The table lists the elastic constant C44, elastic constant C11 and lattice parameter a of 7 crystals of space group Fm-3m, calculated with PET-MAD-S 1.6+D3(BJ) in UPET 0.3.1. The mean atomic mass is derived from the formula of each crystal and is not a calculated quantity.

| crystal | C44 (GPa) | C11 (GPa) | mean atomic mass (u) | a (Å) |
|---|---|---|---|---|
| SrV2O6 | 117.9 | 425.9 | 31.7 | 7.45 |
| Ba2TiPbO6 | 89.7 | 277.3 | 62.6 | 8.26 |
| V2CdO6 | 78.6 | 416.4 | 34.5 | 7.39 |
| Cs2TaNbS6 | 45.8 | 170.5 | 73.2 | 9.78 |
| Rb2TaNbS6 | 38.8 | 170.2 | 63.7 | 9.71 |
| Cs2SnF6 | 19.0 | 43.5 | 55.4 | 9.08 |
| Cs7KF8 | 8.2 | 54.9 | 70.1 | 11.82 |

SrV2O6 shows the highest elastic constant C44, 117.9 GPa, while Cs7KF8 shows the lowest elastic constant C44, 8.2 GPa. The elastic constant C44 is mostly higher where the elastic constant C11 is higher, though not in every case. The tendency does not hold for V2CdO6 and Ba2TiPbO6. Although V2CdO6 has the higher elastic constant C11, 416.4 GPa compared with 277.3 GPa, its elastic constant C44 of 78.6 GPa is lower than the 89.7 GPa of Ba2TiPbO6. Averaged over the 3 crystals that contain oxygen, the elastic constant C44 is 95.4 GPa, against 27.9 GPa for the rest. It is not clear from such calculations that all of these crystals can be made, and some of them are purely hypothetical.